For 15 point defects in crystals that contain arsenic, the distance to the site's neighbours and density of states near the Fermi level were calculated with PBE in the unnamed plane-wave code and collected in the table below.

```
crystal,crystal structure,defect,mean distance to neighbours (Å),DOS within 0.4 eV of the Fermi level (states/eV per atom)
SrPd2As2,P4/mmm,8.33% In,2.7615,0.36
GaCoCuAs,Pmn2_1,"Sn-doped, cell of 32 atoms",2.7343,0.45
ZnSiAs2,R3m,"Ga-doped, cell of 28 atoms",2.4673,0.18
Ga7Sb6As,R3m,5.56% Se,2.6606,0.09
Zr2As3P,Pm,6.25% Hf,2.8285,0.19
Ga2AsN,Cm,25% Si,2.4174,0.12
CuAsS,Pnma,"Te-doped, cell of 24 atoms",2.5758,0.13
Mn3Ni3AsP2,P-6,"Cu-doped, cell of 27 atoms",2.3446,0.70
Cu2As2O7,C2,25% Ag,2.1297,0.19
In2AsN,R3m,"12.5% Cd, −2% biaxial strain in the (0001) plane",2.3610,0.18
AlGaAsN,P3m1,"Cd-doped, cell of 36 atoms",2.4364,0.14
Ta2AsP,Imm2,"Zr-doped, cell of 36 atoms",2.6309,0.23
GaInSbAs,R3m,"Ge-doped, cell of 28 atoms",2.5816,0.16
TaAsBr,–,"14.3% Ge, sheet",2.5947,0.53
Ga4Bi3As,Amm2,"Se-doped, cell of 32 atoms",2.7220,0.17
```

Across these crystals, the distance to the site's neighbours and the density of states near the Fermi level varied without any clear relation to each other. Cu-doped Mn3Ni3AsP2 came out with the highest density of states near the Fermi level (0.70 states/eV per atom), while Ga7Sb6As with 5.56% Se had the lowest (0.09 states/eV per atom). Although Te-doped CuAsS and TaAsBr with 14.3% Ge were close in distance to the site's neighbours, at 2.5758 Å and 2.5947 Å, their densities of states near the Fermi level of 0.13 states/eV per atom and 0.53 states/eV per atom were clearly apart.